**Crystals of space group Pm-3m: longitudinal speed of sound, elastic constant C11 and elastic constant C44**

The following table collects longitudinal speed of sound, elastic constant C11 and elastic constant C44 for 10 crystals of space group Pm-3m. These are calculated values, obtained with PET-OMat-S using UPET 0.3.1.

| crystal | longitudinal speed of sound (km/s) | C11 (GPa) | C44 (GPa) |
|---|---|---|---|
| MgMn3C | 6.101 | 231.02 | 59.4 |
| YAg3B | 4.217 | 184.55 | 17.9 |
| K3SeF | 3.979 | 48.85 | 11.2 |
| Ca3SiN | 6.668 | 110.29 | 38.6 |
| ZnSn3S4 | 4.287 | 122.67 | 16.1 |
| La3InN | 4.210 | 121.63 | 38.9 |
| Zr3TaC4 | 7.490 | 506.71 | 154.8 |
| Sc3AlSi | 6.674 | 170.99 | 23.4 |
| Sc3InC | 6.636 | 201.04 | 81.1 |
| NdB6 | 7.825 | 436.52 | 61.4 |

Crystals with a higher elastic constant C11 tend to have a higher longitudinal speed of sound as well. An exception is YAg3B. Its elastic constant C11 (184.55 GPa) is higher than that of Ca3SiN (110.29 GPa), while its longitudinal speed of sound (4.217 km/s) is lower than that of Ca3SiN (6.668 km/s). The same kind of exception appears for MgMn3C and Sc3AlSi. Although the elastic constant C11 of MgMn3C (231.02 GPa) is higher than that of Sc3AlSi (170.99 GPa), the longitudinal speed of sound of MgMn3C (6.101 km/s) is lower than that of Sc3AlSi (6.674 km/s). Of all the crystals listed, NdB6 has the highest longitudinal speed of sound, at 7.825 km/s. The lowest longitudinal speed of sound belongs to K3SeF, at 3.979 km/s. The 3 crystals that contain carbon have a mean longitudinal speed of sound of 6.742 km/s, while the others average 5.409 km/s.